## Crystals that contain oxygen: extinction coefficient at 589 nm and refractive index at 193 nm

Listed here are 6 crystals that contain oxygen, each with its extinction coefficient at 589 nm and refractive index at 193 nm as calculated in VASP at the r2SCAN (shifted to the PBE0 gap) level.

| crystal | extinction coefficient at 589 nm | refractive index at 193 nm |
|---|---|---|
| LaScAl2O6 (P-3m1) | 0.00 | 2.298 |
| Ca3SiO (Pm-3m) | 1.04 | 1.305 |
| Ca12Si3SnO4 (Im-3m) | 1.09 | 1.292 |
| Ca6SiSnO2 (P4/mmm) | 1.16 | 1.249 |
| Ca12SiSn3O4 (Im-3m) | 1.20 | 1.260 |
| Ca3SnO (Pm-3m) | 1.26 | 1.245 |

Ca3SnO shows the highest extinction coefficient at 589 nm in this set, 1.26, and LaScAl2O6 the lowest, 0.00. Crystals with a higher extinction coefficient at 589 nm mostly have a lower refractive index at 193 nm, although the trend is not strict. The tendency does not hold for Ca12SiSn3O4 and Ca6SiSnO2. Although the extinction coefficient at 589 nm of Ca12SiSn3O4 is higher (1.20 against 1.16), its refractive index at 193 nm is higher than that of Ca6SiSnO2 (1.260 against 1.249).